# Basal-plane lattice thermal conductivity at 300 K, density and volume per atom of crystals of three elements

I calculated the basal-plane lattice thermal conductivity at 300 K, density and volume per atom of 9 crystals of three elements with rev-vdW-DF2, using VASP, and collected the results in the table below. The mean atomic mass is not a result of the calculations. It follows directly from each formula.

```
crystal  structure  mean atomic mass (u)  basal-plane lattice thermal conductivity at 300 K (W/(m K))  density (g/cm³)  volume per atom (Å³)
WTeS           R3m                114.50                                                         40.7              8.9                 21.41
ZrHf2S6      P-31m                 71.17                                                         11.4              5.3                 22.09
Zr2HfS6      P-31m                 61.48                                                         10.5              4.6                 22.24
Ga2SeS         R3m                 62.62                                                         22.0              4.5                 23.27
Al2SeS         R3m                 41.25                                                         29.9              2.9                 23.37
BiSCl       P6_3mc                 92.16                                                          3.4              5.5                 28.01
In2SeS         R3m                 85.17                                                         10.5              5.0                 28.16
SbTeCl      P6_3mc                 94.94                                                          3.0              5.1                 31.17
LaTeCl      P6_3mc                100.65                                                          3.0              5.0                 33.22
```

I see a tendency for crystals with a larger volume per atom to have a lower basal-plane lattice thermal conductivity at 300 K, with some exceptions. Al2SeS has a larger volume per atom than ZrHf2S6 (23.37 Å³ against 22.09 Å³), yet its basal-plane lattice thermal conductivity at 300 K is higher (29.9 W/(m K) against 11.4 W/(m K)). I see a steady fall of the basal-plane lattice thermal conductivity at 300 K along Al2SeS 29.9 W/(m K), Ga2SeS 22.0 W/(m K), In2SeS 10.5 W/(m K), where a single element moves down a group.